Listed below are the density of states near the Fermi level and volume per atom of 11 crystals of space group P-3m1, as calculated using LDA and the VASP 6.6.1 code.

```
crystal    DOS within 0.2 eV of the Fermi level (states/eV per atom)  volume per atom (Å³)
TaNbC2                                                          0.47                 11.51
NbCrMo2N4                                                       0.43                  9.42
Tl2PdSi2                                                        0.35                 20.99
In2PdSi2                                                        0.34                 19.78
HfTi2CN2                                                        0.32                 10.06
ZrMoN2                                                          0.31                 10.69
Al2PdSi2                                                        0.30                 16.63
Ga2PdSi2                                                        0.26                 16.82
HfPtSe4                                                         0.16                 21.66
SrAl2Si2                                                        0.15                 21.65
CaZn2Sb2                                                        0.06                 23.95
```

For most of the crystals, a higher density of states near the Fermi level goes together with a smaller volume per atom. An exception is Tl2PdSi2: its density of states near the Fermi level (0.35 states/eV per atom) is higher than that of ZrMoN2 (0.31 states/eV per atom), yet its volume per atom (20.99 Å³) is larger than that of ZrMoN2 (10.69 Å³). Of all entries, TaNbC2 shows the highest density of states near the Fermi level, 0.47 states/eV per atom, and CaZn2Sb2 the lowest, 0.06 states/eV per atom. The series Al2PdSi2 0.30 states/eV per atom, Ga2PdSi2 0.26 states/eV per atom, In2PdSi2 0.34 states/eV per atom, Tl2PdSi2 0.35 states/eV per atom shows no monotonic trend in the density of states near the Fermi level down the group.